In this example, SIESTA 5.4.2 and WC were used to calculate the effective electron mass, band gap and formation energy for 11 crystals of space group Pm, and the results are collected in the table below.

| crystal | electron mass (mₑ) | band gap (eV) | formation energy (eV/atom) |
|---|---|---|---|
| Zr2SnPb3O9 | 0.61 | 2.439 | -2.22 |
| Mg2Zn3Cd3O8 | 0.14 | 0.602 | -1.63 |
| Mg2GeSn5O8 | 0.34 | 0.711 | -1.59 |
| MgZnCd2O4 | 0.13 | 0.549 | -1.57 |
| Mg2Ge3Sn3O8 | 0.40 | 0.892 | -1.55 |
| Mg2Ge5SnO8 | 0.44 | 1.066 | -1.51 |
| Zr3Si3N8 | 0.83 | 1.848 | -1.40 |
| Mg3CdSe2S2 | 0.19 | 2.026 | -1.17 |
| Hf3Ge3N8 | 0.44 | 1.310 | -0.95 |
| Cd4TeSeS2 | 0.07 | 0.418 | -0.53 |
| Ge3Sn3N8 | 0.16 | 0.509 | 0.03 |

Looking down the column, Zr2SnPb3O9 has the largest band gap in the table (2.439 eV), while Cd4TeSeS2 has the smallest (0.418 eV). Next, compare effective electron mass and band gap. In this table, a larger effective electron mass usually goes along with a larger band gap. Looking closely, Mg2Ge5SnO8 and Mg3CdSe2S2 do not fit the pattern. The effective electron mass is 0.44 mₑ for Mg2Ge5SnO8 and 0.19 mₑ for Mg3CdSe2S2, while the band gap is 1.066 eV for Mg2Ge5SnO8 and 2.026 eV for Mg3CdSe2S2, so the band gap of Mg2Ge5SnO8 is smaller.